Computed lattice parameter a, formation energy and density for crystals of space group P-3m1 that contain selenium

The table lists the lattice parameter a, formation energy and density of 9 crystals of space group P-3m1 that contain selenium, calculated with PBE+D3(BJ) in VASP.

```
crystal	a (Å)	formation energy (eV/atom)	density (g/cm³)
ZrNbSe4	3.5793	-1.051	6.195
BiSe	4.2213	-0.333	8.212
Ti3TaSe8	3.4724	-1.040	6.418
ZrPt2Se6	3.7421	-0.697	8.225
Al2SeS2	3.6437	-0.826	2.981
TiPt2Se6	3.6877	-0.606	8.211
GaTlTeSe	4.0663	-0.189	6.700
HfPt2Se6	3.7355	-0.690	8.935
ZrHfSe2S2	3.6672	-1.510	5.933
```

In general, the lattice parameter a is larger where the formation energy is higher. Ti3TaSe8 and ZrHfSe2S2 are one exception to this tendency: Ti3TaSe8 has the higher formation energy (-1.040 eV/atom against -1.510 eV/atom), yet its lattice parameter a is smaller (3.4724 Å against 3.6672 Å).

Of all entries, BiSe has the largest lattice parameter a (4.2213 Å) and Ti3TaSe8 the smallest lattice parameter a (3.4724 Å). The lattice parameter a along TiPt2Se6 3.6877 Å, ZrPt2Se6 3.7421 Å, HfPt2Se6 3.7355 Å shows no steady trend down the group.